## The electron affinity and surface energy of films with (100) faces that contain sulfur

We calculated the electron affinity and surface energy of 12 films with (100) faces that contain sulfur using PBE as implemented in VASP 6.6.1. The table below collects the values.

```
crystal	crystal structure	film	electron affinity (eV)	surface energy (J/m²)
In2SeS2(100)	C2	4.9 Å	5.25	0.26
In4SeS5(100)	C2	9.7 Å	5.17	0.31
VS(100)	Pnma	5.8 Å	4.91	0.91
RuGeS(100)	Pmn2_1	5.9 Å	4.48	1.27
CuBiSCl2(100)	Cmcm	8.0 Å	4.39	0.19
MnCdS2(100)	Pmn2_1	6.1 Å	4.28	0.40
Ga2SeS2(100)	Imm2	5.6 Å	4.20	0.33
Pb6SeS5(100)	C2/m	19.2 Å	4.01	0.36
NaBiS2(100)	Fdd2	6.1 Å	3.97	0.56
Mg4ZnS5(100)	C2/m	15.9 Å	3.71	1.08
Mg5TeSe3S(100)	Imm2	6.4 Å	3.35	0.44
Cs2S3(100)	Cmc2_1	15.7 Å	2.74	0.15
```

No clear link between the electron affinity and the surface energy emerged from these values. The surface energy ranged from 0.15 J/m² for Cs2S3(100) to 1.27 J/m² for RuGeS(100).